Films that contain fluorine: mean nearest-neighbour distance, minimum direct gap, electron affinity and surface energy

Below are 7 films that contain fluorine. For each one, the table shows the mean nearest-neighbour distance, minimum direct gap, electron affinity and surface energy that come out of our r2SCAN+rVV10 calculations in the unnamed code.

| crystal | crystal structure | film | mean nearest-neighbour distance (Å) | minimum direct gap (eV) | electron affinity (eV) | surface energy (J/m²) |
|---|---|---|---|---|---|---|
| Cs2SiF6(110) | Fm-3m | 12.5 Å | 1.9976 | 7.46 | 0.8 | 0.3 |
| SrGeF6(001) | Fm-3m | 12.6 Å | 1.8642 | 6.84 | 2.4 | 0.4 |
| BaNiF6(11-20) | R-3m | 11.0 Å | 1.8940 | 1.93 | 7.1 | 0.4 |
| Cs3AlF6(110) | Fm-3m | 9.8 Å | 2.1535 | 5.71 | 1.3 | 0.4 |
| CaF2(110) | fluorite | 3.8 Å | 2.2165 | 6.82 | 0.9 | 0.7 |
| CaClF(11-20) | P6_3/mmc | 9.8 Å | 2.4202 | 5.67 | 1.1 | 0.8 |
| NaMgF3(001) | Pnma | 5.4 Å | 1.9848 | 6.50 | 1.7 | 0.8 |

CaClF(11-20) has the largest mean nearest-neighbour distance in the table, 2.4202 Å, and SrGeF6(001) has the smallest, 1.8642 Å. When the mean nearest-neighbour distance goes up, the electron affinity mostly goes down. CaClF(11-20) breaks this: its mean nearest-neighbour distance is 2.4202 Å against 1.9976 Å for Cs2SiF6(110), so it has the larger mean nearest-neighbour distance, yet its electron affinity of 1.1 eV is larger than the 0.8 eV of Cs2SiF6(110).